Calculated electron affinity, minimum direct gap and ionisation energy for films that contain oxygen

The table lists electron affinity, minimum direct gap and ionisation energy for 8 films that contain oxygen, calculated with r2SCAN+rVV10 in VASP 6.6.1. The calculations use structures relaxed with PBEsol.

```
crystal       crystal structure    film  electron affinity (eV)  minimum direct gap (eV)  ionisation energy (eV)
MgO(110)              rock salt   4.5 Å                     2.8                     1.79                     4.6
TiO2(001)              I4_1/amd  12.0 Å                     4.7                     2.13                     6.5
HfSO(001)                 P2_13  11.3 Å                     2.8                     2.50                     5.3
Li2SnO3(100)             Cmc2_1  15.1 Å                     3.8                     2.75                     6.5
MgZnO2(001)            I4_1/amd  10.6 Å                     2.7                     3.45                     4.7
ZrO2(100)              P4_2/nmc   9.0 Å                     1.9                     3.55                     5.4
SrZrO3(001)                Pnma   8.6 Å                     2.0                     4.09                     6.1
RbSO2F(001)              P2_1/m  20.4 Å                     2.1                     4.48                     6.6
```

A larger electron affinity generally goes with a smaller minimum direct gap in this set. The trend does not hold for RbSO2F(001) and ZrO2(100). With 2.1 eV against 1.9 eV, the electron affinity of RbSO2F(001) is larger, while its minimum direct gap, 4.48 eV against 3.55 eV, is larger. The minimum direct gap ranges from 1.79 eV for MgO(110) to 4.48 eV for RbSO2F(001).